This table holds calculated density of states near the Fermi level, density and mean nearest-neighbour distance for 9 crystals that contain nitrogen. The method was PBE, run in VASP 6.6.1. The mean atomic mass was worked out from the formula. The calculations did not produce it.

| crystal | structure | DOS within 0.2 eV of the Fermi level (states/eV per atom) | density (g/cm³) | mean atomic mass (u) | mean nearest-neighbour distance (Å) |
|---|---|---|---|---|---|
| ZnSi2GeN4 | I-4 | 0.056 | 4.507 | 31.3 | 1.873 |
| Zr5CN4 | I4/mmm | 0.307 | 7.061 | 52.4 | 2.302 |
| HfTi4C2N3 | Imm2 | 0.327 | 7.014 | 43.6 | 2.144 |
| Al2GaSbN4 | P3m1 | 0.437 | 4.905 | 37.7 | 1.955 |
| HfW3N4 | Cmmm | 0.475 | 15.382 | 98.3 | 2.161 |
| HfTaN2 | Imm2 | 0.574 | 14.054 | 96.9 | 2.246 |
| Hf4CN2 | I-4m2 | 0.576 | 13.107 | 107.7 | 2.242 |
| V3CN2 | P-3m1 | 0.696 | 6.039 | 32.1 | 2.053 |
| V4CN3 | Cmmm | 0.779 | 6.062 | 32.2 | 2.038 |

Knowing the density of states near the Fermi level of a crystal in this table says little about its density.